Each of the 10 crystals of three elements in the table has its band gap, formation energy and mean nearest-neighbour distance from a calculation with r2SCAN, run in VASP.

```
crystal   structure  band gap (eV)  formation energy (eV/atom)  mean nearest-neighbour distance (Å)
GaIn2N3       I-4m2           0.33                       -0.26                                2.070
NbAlC2          P-6           0.00                        0.36                                2.075
ZrHfO4         Cmmm           4.14                       -3.81                                2.085
V2PC       P6_3/mmc           0.00                       -0.81                                2.155
Cs3CuF5      P4/mbm           2.36                       -2.60                                2.368
Ga2GeS4       I-4m2           0.00                       -0.38                                2.380
Al3GaSe6         Cm           1.38                       -0.86                                2.429
TlAgSe2       I-42d           0.00                       -0.25                                2.654
NbW2Mo           Pm           0.00                       -0.06                                2.757
K3LaBr6       Fm-3m           4.48                       -2.12                                3.192
```

K3LaBr6 has the largest mean nearest-neighbour distance in the table, 3.192 Å, and GaIn2N3 has the smallest, at 2.070 Å. No clear connection between the mean nearest-neighbour distance and the band gap appears among these crystals.